The table below lists lattice parameter c, density and volume per atom for 6 crystals of space group P2_1/m, all calculated with PBEsol+D3 in SIESTA.

```
crystal  c (Å)  density (g/cm³)  volume per atom (Å³)
RbHS     6.803             2.63                24.975
KHS      6.461             1.84                21.654
NaHS     5.777             1.94                16.000
NaClO3   6.349             2.69                13.148
Si2SnN4  8.141             4.41                12.416
Si2GeN4  7.788             3.94                11.138
```

For lattice parameter c, the range runs from 5.777 Å for NaHS up to 8.141 Å for Si2SnN4. Sorting by lattice parameter c mostly sorts by density as well: crystals with a larger lattice parameter c generally show a higher density.

Compare RbHS with NaClO3: RbHS has the larger lattice parameter c, 6.803 Å against 6.349 Å, and still its density is lower, 2.63 g/cm³ against 2.69 g/cm³. Taking the 3 crystals that contain sulfur as one group, their mean lattice parameter c is 6.347 Å, while the rest of the table averages 7.426 Å.